### Results for crystals that contain silver: mean nearest-neighbour distance, density of states near the Fermi level, maximum zone-centre phonon frequency without LO shift and minimum optical phonon frequency

Below are the mean nearest-neighbour distance, density of states near the Fermi level, maximum zone-centre phonon frequency without LO shift and minimum optical phonon frequency of 9 crystals that contain silver. All values come from PBE calculations run in the unnamed plane-wave code.

| crystal | structure | mean nearest-neighbour distance (Å) | DOS within 0.2 eV of the Fermi level (states/eV per atom) | max. phonon at Γ, no LO shift (cm⁻¹) | min. optical phonon at Γ (cm⁻¹) |
|---|---|---|---|---|---|
| AlAg | P2_13 | 2.682 | 0.247 | 262 | 55.16 |
| CuAg2Mo2 | I4mm | 2.692 | 0.773 | 216 | 76.23 |
| InCuAgSn | Pm | 2.715 | 0.366 | 177 | 39.89 |
| AlAg | R-3m | 2.810 | 0.357 | 243 | 122.29 |
| Li3Ag3Sn2 | Pmm2 | 2.882 | 0.266 | 339 | 70.52 |
| RbYAg8 | C2/m | 2.895 | 0.329 | 158 | 17.74 |
| CaAg4Bi2 | R-3m | 2.990 | 0.179 | 145 | 34.43 |
| YAg2 | I4/mmm | 3.046 | 0.428 | 164 | 99.10 |
| In4Ag | I4/mmm | 3.174 | 0.396 | 101 | 13.15 |

- The maximum zone-centre phonon frequency without LO shift mostly decreases as the mean nearest-neighbour distance increases, with some exceptions.
- Compare Li3Ag3Sn2 and CuAg2Mo2: the mean nearest-neighbour distance is 2.882 Å for Li3Ag3Sn2 and 2.692 Å for CuAg2Mo2, so Li3Ag3Sn2 has the larger mean nearest-neighbour distance. Its maximum zone-centre phonon frequency without LO shift is nevertheless higher, at 339 cm⁻¹ against 216 cm⁻¹.
- A close match in mean nearest-neighbour distance (2.882 Å for Li3Ag3Sn2, 2.895 Å for RbYAg8) does not carry over to maximum zone-centre phonon frequency without LO shift, which is 339 cm⁻¹ for Li3Ag3Sn2 and 158 cm⁻¹ for RbYAg8.